### Table of distance to the site's neighbours and change in volume per atom for point defects in crystals that contain nickel

Calculations with PET-MAD-S 1.6 in UPET 0.3.1 gave the distance to the site's neighbours and change in volume per atom of 12 point defects in crystals that contain nickel. These values are collected in the table.

```json
[
  {"crystal": "NiSi", "crystal structure": "Pmmn", "defect": "25% Zn, +0.75% biaxial strain in the (001) plane", "mean distance to neighbours (Å)": 2.54, "change in volume (%)": 2.67},
  {"crystal": "Ni2CuSn", "crystal structure": "Amm2", "defect": "Pb-doped, cell of 32 atoms", "mean distance to neighbours (Å)": 2.70, "change in volume (%)": 0.99},
  {"crystal": "YNi2Si2", "crystal structure": "I4/mmm", "defect": "Sb-doped, cell of 25 atoms", "mean distance to neighbours (Å)": 2.52, "change in volume (%)": 2.99},
  {"crystal": "Al2NiRu", "crystal structure": "P4/mmm", "defect": "Ag-doped, cell of 32 atoms", "mean distance to neighbours (Å)": 2.76, "change in volume (%)": 0.77},
  {"crystal": "Zr2Ni", "crystal structure": "I4/mcm", "defect": "12.5% Ag", "mean distance to neighbours (Å)": 2.83, "change in volume (%)": 1.86},
  {"crystal": "LaNiC2", "crystal structure": "Amm2", "defect": "Si-doped, cell of 32 atoms", "mean distance to neighbours (Å)": 1.74, "change in volume (%)": 3.90},
  {"crystal": "Al5Ni", "crystal structure": "C2/m", "defect": "20% Ge, +4.5% biaxial strain in the (001) plane", "mean distance to neighbours (Å)": 2.83, "change in volume (%)": 0.43},
  {"crystal": "ZnAl4Ni", "crystal structure": "I422", "defect": "Cd-doped, cell of 24 atoms", "mean distance to neighbours (Å)": 2.63, "change in volume (%)": 2.91},
  {"crystal": "Al4NiCuPt2", "crystal structure": "Amm2", "defect": "Zn-doped, cell of 32 atoms", "mean distance to neighbours (Å)": 2.79, "change in volume (%)": -0.14},
  {"crystal": "AlNi", "crystal structure": "CsCl type", "defect": "Hg-doped, cell of 32 atoms", "mean distance to neighbours (Å)": 2.60, "change in volume (%)": 2.04},
  {"crystal": "NiSi2", "crystal structure": "fluorite", "defect": "Sb-doped, cell of 24 atoms", "mean distance to neighbours (Å)": 2.45, "change in volume (%)": 4.62},
  {"crystal": "TiCoNiSi6", "crystal structure": "P3m1", "defect": "Ge-doped, cell of 36 atoms", "mean distance to neighbours (Å)": 2.59, "change in volume (%)": 0.61}
]
```

In most pairs of crystals, the one with the larger distance to the site's neighbours has the smaller change in volume per atom. Zr2Ni with 12.5% Ag is an exception. Its distance to the site's neighbours is larger than that of Ge-doped TiCoNiSi6, 2.83 Å against 2.59 Å. Yet its change in volume per atom is larger, 1.86 % against 0.61 %. The change in volume per atom is largest for Sb-doped NiSi2 and smallest for Zn-doped Al4NiCuPt2. The values are 4.62 % and -0.14 %.